## Crystals that contain iodine: elastic constant C13 and volume per atom

For 8 crystals that contain iodine, I calculated the elastic constant C13 and volume per atom with PBE, using GPAW 26.7.0. The values are collected below.

| crystal | C13 (GPa) | volume per atom (Å³) |
|---|---|---|
| Ag3SI (R3) | 31.9 | 24.08 |
| CuI (wurtzite) | 24.2 | 28.52 |
| NaCuI2 (P4/mmm) | 18.7 | 28.48 |
| K2MgI4 (I4/mmm) | 8.7 | 43.48 |
| Cs2IBr (P4/mmm) | 4.5 | 46.61 |
| Cs2IF (P4/mbm) | 4.2 | 43.20 |
| CsRb3I2Br2 (I4/mmm) | 3.5 | 50.51 |
| Cs2HI (P4/mbm) | 2.9 | 44.63 |

On the whole, the volume per atom runs against the elastic constant C13: where the elastic constant C13 is higher, the volume per atom is usually smaller. An exception is CuI: its elastic constant C13 (24.2 GPa) is higher than that of NaCuI2 (18.7 GPa), yet its volume per atom (28.52 Å³) is larger than that of NaCuI2 (28.48 Å³).